**Results for crystals of space group I4mm that contain copper: elastic constant C13, formation energy, transverse speed of sound and Young's modulus**

Calculated elastic constant C13, formation energy, transverse speed of sound and Young's modulus (method PBEsol, code VASP) are tabulated for 6 crystals of space group I4mm that contain copper.

| crystal | C13 (GPa) | formation energy (eV/atom) | transverse speed of sound (km/s) | Young's modulus (GPa) |
|---|---|---|---|---|
| NiCuRu | 192 | 0.1771 | 2.99 | 247.5 |
| CoNiCu | 168 | 0.0645 | 3.15 | 242.3 |
| AlCu2Ag2 | 123 | -0.0619 | 2.10 | 104.2 |
| AlCoCu | 152 | -0.2209 | 3.34 | 208.7 |
| TiAlCu | 110 | -0.2980 | 3.54 | 174.1 |
| Al3CuRu | 108 | -0.4250 | 3.67 | 207.1 |

Of all entries, the elastic constant C13 is highest for NiCuRu, at 192 GPa, and lowest for Al3CuRu, at 108 GPa. A higher elastic constant C13 mostly goes with a higher formation energy. AlCoCu and AlCu2Ag2 do not follow this: AlCoCu has the higher elastic constant C13 (152 GPa against 123 GPa), but its formation energy is lower (-0.2209 eV/atom against -0.0619 eV/atom).